Crystals with the rock-salt structure: bulk modulus, shear modulus and density of states near the Fermi level

The table lists the bulk modulus, shear modulus and density of states near the Fermi level of 11 crystals with the rock-salt structure, calculated with LDA in CP2K.

| crystal | bulk modulus (GPa) | shear modulus (GPa) | DOS within 0.2 eV of the Fermi level (states/eV per atom) |
|---|---|---|---|
| TiC | 291.1 | 203.0 | 0.15 |
| InC | 153.3 | 68.4 | 0.49 |
| TiAs | 136.5 | 73.5 | 0.72 |
| ScP | 110.9 | 71.8 | 0.13 |
| YP | 99.6 | 66.8 | 0.12 |
| ScSe | 99.2 | 49.7 | 0.56 |
| LaP | 83.2 | 49.4 | 0.14 |
| ScSb | 77.1 | 41.4 | 0.18 |
| ScTe | 76.3 | 35.8 | 0.69 |
| YSb | 69.0 | 41.0 | 0.14 |
| MnTe | 56.5 | 37.7 | 0.64 |

Among the crystals listed, TiAs has the highest density of states near the Fermi level (0.72 states/eV per atom) and YP the lowest (0.12 states/eV per atom). No clear relation between shear modulus and density of states near the Fermi level is evident in this table. For ScP 0.13 states/eV per atom, YP 0.12 states/eV per atom, LaP 0.14 states/eV per atom, the density of states near the Fermi level shows no steady trend as the varying element descends its group.